**Band gap and lattice parameter a for a set of crystals of space group C222_1 that contain phosphorus**

For 8 crystals of space group C222_1 that contain phosphorus, the table gives band gap and lattice parameter a. The values come from PBE calculations that I run in VASP.

```
crystal  band gap (eV)  a (Å)
In3SbP2          0.000   6.20
Ga3Sb2P          0.182   5.98
GaIn2P3          0.721   5.82
Ga3AsP2          1.088   5.58
AlGaBP3          1.231   5.24
Al3As2P          1.490   5.66
AlGa2P3          1.663   5.50
GaPO4            4.412   7.13
```

AlGaBP3 has the smallest lattice parameter a, 5.24 Å, and GaPO4 the largest, 7.13 Å. The lattice parameter a tells you little about the band gap here. The two show no clear link in this table. The crystals that contain aluminium (3 of them) have a mean lattice parameter a of 5.47 Å, the others one of 6.14 Å.

Band gaps from PBE usually come out smaller than measured ones.